The minimum direct gaps of crystals with the wurtzite structure

The following table contains the minimum direct gaps of 7 crystals with the wurtzite structure. These values were obtained by calculation with rSCAN, run in Quantum ESPRESSO 7.5. The crystal structures had been relaxed with PBEsol before these calculations were made. The mean atomic mass was determined from the chemical formula and not from the calculations.

| crystal | mean atomic mass (u) | minimum direct gap (eV) |
|---|---|---|
| AlN | 20.5 | 4.667 |
| BN | 12.4 | 8.939 |
| ZnS | 48.7 | 2.794 |
| SiC | 20.0 | 4.435 |
| AgH | 54.4 | 2.444 |
| CdS | 72.2 | 1.495 |
| CuH | 32.3 | 1.742 |

The minimum direct gap and the mean atomic mass generally moved in opposite directions: a larger minimum direct gap mostly went with a lower mean atomic mass. One exception was AlN, whose minimum direct gap of 4.667 eV was larger than the 4.435 eV of SiC, while its mean atomic mass, 20.5 u, was higher than that of SiC, 20.0 u. The minimum direct gap ranged from 1.495 eV for CdS to 8.939 eV for BN.